Crystals that contain silicon: elastic constant C33 and static permittivity

Here we look at 7 crystals that contain silicon. For each of them the table gives the elastic constant C33 and static permittivity, calculated with PBE in Quantum ESPRESSO.

```
crystal          C33 (GPa)  static relative permittivity
Si5PbC6 (P31m)       472.5                          12.6
BeCdSi2P4 (I-4)      132.8                          12.3
SiGe5N8 (I-4)        281.0                          11.6
SiC (wurtzite)       532.6                          10.6
MgSiN2 (P3m1)        309.2                           9.7
Si3N4 (P6_3/m)       521.4                           8.2
SiGeO4 (I-4)          66.5                           4.6
```

The elastic constant C33 and the static permittivity seem to vary independently of each other in this table. Of all the crystals listed, SiC has the highest elastic constant C33, at 532.6 GPa. The lowest elastic constant C33 belongs to SiGeO4, at 66.5 GPa.